A table of density, lattice parameter a and effective electron mass for crystals of space group P-3m1

The table we put together listed the density, lattice parameter a and effective electron mass of 11 crystals of space group P-3m1, all calculated with rev-vdW-DF2 in Quantum ESPRESSO 7.5.

| crystal | density (g/cm³) | a (Å) | electron mass (mₑ) |
|---|---|---|---|
| GeBi4Te7 | 7.5 | 4.39 | 0.111 |
| GeBi2Sb2Te7 | 6.9 | 4.35 | 0.132 |
| Ca2Bi2Se5 | 5.9 | 4.18 | 0.195 |
| Sr2Bi2Se5 | 6.1 | 4.29 | 0.195 |
| Ba2Bi2Se5 | 6.3 | 4.40 | 0.226 |
| Sc2Ge2Se5 | 5.0 | 3.91 | 0.240 |
| Mg2Ga2Te2S3 | 4.1 | 3.96 | 0.279 |
| Sc2Ge2S5 | 3.5 | 3.76 | 0.377 |
| Sc2Ge2O5 | 4.5 | 3.25 | 0.631 |
| WMoS4 | 6.3 | 3.17 | 0.635 |
| Mg2Sc2Te2S3 | 3.5 | 4.01 | 1.870 |

Crystals whose lattice parameter a was larger usually had an effective electron mass that was smaller, with some exceptions. One exception was Mg2Sc2Te2S3 against Sc2Ge2S5. Mg2Sc2Te2S3 had the larger lattice parameter a (4.01 Å against 3.76 Å), yet its effective electron mass was larger, 1.870 mₑ against 0.377 mₑ.